# Formation energies across crystals of four elements

The table lists the formation energies of 10 crystals of four elements, which we calculate with PBEsol in Quantum ESPRESSO. The calculations do not produce the mean atomic mass, which follows from the chemical formula.

\begin{tabular}{lrr}
\hline
crystal & formation energy (eV/atom) & mean atomic mass (u) \\
\hline
Hf2Ti3CN4 (R-3m) & -1.735 & 57 \\
Zn2GaIn3O8 (R-3m) & -1.641 & 48 \\
RbHfAgTe3 (P2\_1/m) & -0.755 & 126 \\
AlIn2SbN2 (P3m1) & -0.337 & 68 \\
AlGa6P4N3 (R3m) & -0.296 & 44 \\
Ga3In3As4P2 (Pm) & -0.245 & 76 \\
B4AsP2N (Amm2) & -0.160 & 24 \\
Al3Sb3AsP5 (P3m1) & -0.053 & 56 \\
Cr6Cu2CN (Fm-3m) & 0.025 & 47 \\
CoNiCu3Pt (P3m1) & 0.030 & 84 \\
\hline
\end{tabular}

We find no clear connection between the mean atomic mass and the formation energy of these crystals.